The table below gives the volume per atom and band gap of 6 crystals of space group Pmn2_1, which I calculated with PBE+D3(BJ) in the unnamed code. The mean atomic mass column comes from the formula alone, not from the calculations.

```json
[
  {"crystal": "MoTe2", "mean atomic mass (u)": 117, "volume per atom (Å³)": 24.307, "band gap (eV)": 0.00},
  {"crystal": "Ga4Se3S", "mean atomic mass (u)": 68, "volume per atom (Å³)": 23.818, "band gap (eV)": 1.04},
  {"crystal": "S", "mean atomic mass (u)": 32, "volume per atom (Å³)": 22.701, "band gap (eV)": 0.00},
  {"crystal": "Ga4SeS3", "mean atomic mass (u)": 57, "volume per atom (Å³)": 22.326, "band gap (eV)": 1.43},
  {"crystal": "SnO", "mean atomic mass (u)": 67, "volume per atom (Å³)": 18.734, "band gap (eV)": 1.31},
  {"crystal": "MgPH6NO5", "mean atomic mass (u)": 11, "volume per atom (Å³)": 8.407, "band gap (eV)": 5.09}
]
```

- The volume per atom ranges from 8.407 Å³ for MgPH6NO5 to 24.307 Å³ for MoTe2.
- I see a general tendency for the band gap to decrease as the volume per atom increases.
- Ga4Se3S and S go against this: Ga4Se3S has the larger volume per atom of the two (23.818 Å³ against 22.701 Å³), yet its band gap is larger (1.04 eV against 0.00 eV).
- I find a mean volume per atom of 22.948 Å³ for the 3 crystals that contain sulfur and of 17.149 Å³ for the remainder.